For 11 films with (110) faces, we compute the electron affinity and minimum direct gap with PBE, using the unnamed code, and collect the results in the table below.

| crystal | crystal structure | film | electron affinity (eV) | minimum direct gap (eV) |
|---|---|---|---|---|
| SnSe2(110) | I-42d | 17.8 Å | 5.0 | 1.114 |
| HgSe(110) | zinc blende | 11.1 Å | 5.0 | 0.313 |
| LuVO4(110) | I4_1/amd | 10.0 Å | 4.9 | 2.674 |
| AlP(110) | zinc blende | 15.5 Å | 4.5 | 1.670 |
| MgSiP2(110) | I-42d | 12.2 Å | 4.3 | 1.188 |
| Ge(110) | diamond | 18.3 Å, H-capped | 4.0 | 0.366 |
| Ga2Ag2TeS3(110) | – | 8 Å, Te at the surface | 3.9 | 1.668 |
| Pb7SeS6(110) | C2/m | 8.3 Å | 3.5 | 1.229 |
| NaLaO2(110) | – | 8 Å, La at the surface | 1.7 | 1.709 |
| Rb2K3Cl5(110) | – | 11 Å, Rb at the surface | 1.3 | 4.252 |
| SrF2(110) | fluorite | 10.4 Å | 1.0 | 5.439 |

The largest minimum direct gap we find is that of SrF2(110), 5.439 eV, and the smallest minimum direct gap is that of HgSe(110), 0.313 eV. The minimum direct gap and the electron affinity mostly move in opposite directions: a larger minimum direct gap usually comes with a smaller electron affinity. LuVO4(110) does not follow this trend. Its minimum direct gap is larger than that of Pb7SeS6(110) (2.674 eV against 1.229 eV), but its electron affinity is larger (4.9 eV against 3.5 eV).